### Table of formation energy, mean nearest-neighbour distance and density for crystals of three elements

The table lists 9 crystals of three elements. For each one it gives the formation energy, mean nearest-neighbour distance and density. All values were calculated with MACE-MPA-0 in MACE.

| crystal | formation energy (eV/atom) | mean nearest-neighbour distance (Å) | density (g/cm³) |
|---|---|---|---|
| NbW2Mo2 (C2/m) | -0.0563 | 2.74 | 13.296 |
| CrWN2 (P6_3/mmc) | -0.3842 | 2.11 | 11.708 |
| HfZnO3 (R-3) | -2.7566 | 2.05 | 8.154 |
| LiGePb (P6_3/mmc) | -0.0374 | 2.99 | 6.876 |
| MgZnO2 (P-1) | -2.1391 | 2.13 | 5.095 |
| AlGa4Sb5 (I-4) | -0.1658 | 2.68 | 5.094 |
| VGe2Sn (P-4m2) | 0.5034 | 2.53 | 4.912 |
| Mg4Zn3O7 (Cm) | -2.2358 | 2.13 | 4.869 |
| Ca5Ga2As6 (Pbam) | -0.9494 | 2.71 | 4.117 |

The mean nearest-neighbour distance spans from 2.05 Å for HfZnO3 to 2.99 Å for LiGePb. As a rule, a higher formation energy comes with a larger mean nearest-neighbour distance. There may be exceptions. Not all crystals follow it. VGe2Sn has a higher formation energy than NbW2Mo2, 0.5034 eV/atom versus -0.0563 eV/atom. Its mean nearest-neighbour distance, however, is smaller: 2.53 Å versus 2.74 Å.